A survey of density, band gap and lattice parameter c in crystals of space group R-3m that contain silver

Listed below are 6 crystals of space group R-3m that contain silver together with their density, band gap and lattice parameter c, as calculated with optB88-vdW in CP2K.

```
crystal  density (g/cm³)  band gap (eV)  c (Å)
Ag                 9.806            0.0  21.70
AgBiO2             7.489            0.9  19.38
GaAgO2             6.924            0.5  18.88
InAgO2             6.845            0.2  19.23
LaAgO2             5.821            2.8  18.72
ScAgO2             5.467            2.1  18.81
```

Of the crystals in the table, Ag has the largest lattice parameter c, at 21.70 Å, and LaAgO2 the smallest, at 18.72 Å. The density and the lattice parameter c broadly go together: where the density is higher, the lattice parameter c is usually larger as well. Compare GaAgO2 with InAgO2. Although GaAgO2 has the higher density (6.924 g/cm³ versus 6.845 g/cm³), its lattice parameter c of 18.88 Å is smaller than that of InAgO2, which is 19.23 Å.